For this screening we calculated the formation energy, density and volume per atom of 8 crystals that contain aluminium using PET-OMat-S as implemented in UPET, and the results are collected in the table. One column, the mean atomic mass, is simply worked out from the formula rather than calculated.

| crystal | structure | formation energy (eV/atom) | density (g/cm³) | volume per atom (Å³) | mean atomic mass (u) |
|---|---|---|---|---|---|
| AlCoNi6 | P4/mmm | −0.202 | 8.2 | 11.032 | 54.8 |
| ScAl2InN4 | P2/m | −0.944 | 5.4 | 10.321 | 33.7 |
| Al3Co4Ge | Pmmm | −0.477 | 6.9 | 11.738 | 48.7 |
| Al3InAsP3 | Cm | −0.490 | 3.3 | 22.780 | 45.5 |
| Al2In3AsP4 | R3m | −0.349 | 4.0 | 24.628 | 59.7 |
| Al6CoCu | P-6m2 | −0.167 | 4.0 | 14.897 | 35.5 |
| NbAl2Co8W | P3m1 | −0.160 | 9.2 | 12.041 | 66.8 |
| Al5Co3 | Pm | −0.321 | 5.0 | 12.902 | 39.0 |

There is a general tendency for a higher density to come with a smaller volume per atom, with some exceptions. Compare NbAl2Co8W with ScAl2InN4: the density is higher for NbAl2Co8W (9.2 g/cm³ against 5.4 g/cm³), while the volume per atom is larger (12.041 Å³ against 10.321 Å³).

For NbAl2Co8W the volume per atom is larger than for ScAl2InN4, yet the density is higher. Heavier atoms explain this: 66.8 u on average for NbAl2Co8W against 33.7 u for ScAl2InN4. Al2In3AsP4 stands out with the largest volume per atom in the table (24.628 Å³), and ScAl2InN4 has the smallest volume per atom (10.321 Å³). For the 3 entries that contain indium, the mean volume per atom comes to 19.243 Å³, while the remaining crystals average 12.522 Å³.